Here are 9 films with (110) faces with their electron affinity, minimum direct gap and ionisation energy. These values come from HSE06 calculations run in VASP 6.6.1. Before these calculations, the structures had been relaxed with a different method, PBE.

| crystal | crystal structure | film | electron affinity (eV) | minimum direct gap (eV) | ionisation energy (eV) |
|---|---|---|---|---|---|
| Sn4PbTe5(110) | I4/mmm | 12.9 Å | 3.4 | 0.96 | 4.383 |
| B2SbP(110) | – | 8 Å, P at the surface | 4.5 | 0.98 | 5.230 |
| YScN2(110) | P4/mmm | 14.2 Å | 2.7 | 1.06 | 3.770 |
| CdS(110) | zinc blende | 18.7 Å | 4.3 | 2.34 | 6.609 |
| CaSe(110) | rock salt | 10.5 Å | 2.2 | 2.60 | 4.836 |
| ZnSe(110) | zinc blende | 4.1 Å | 3.1 | 3.42 | 6.473 |
| NaBr(110) | rock salt | 8.5 Å | 2.1 | 4.82 | 6.948 |
| KCl(110) | rock salt | 20.3 Å | 1.2 | 5.56 | 6.768 |
| SiO2(110) | rutile | 6.0 Å | 3.6 | 5.81 | 9.457 |

There is a general tendency for the minimum direct gap to be larger when the ionisation energy is higher, but it is a tendency, not a strict rule. Sn4PbTe5(110) and YScN2(110) go against the trend. The ionisation energy is higher for Sn4PbTe5(110) (4.383 eV versus 3.770 eV), but the minimum direct gap of Sn4PbTe5(110) (0.96 eV) is smaller than that of YScN2(110) (1.06 eV). In this set, SiO2(110) has the largest minimum direct gap, 5.81 eV, and Sn4PbTe5(110) the smallest, 0.96 eV.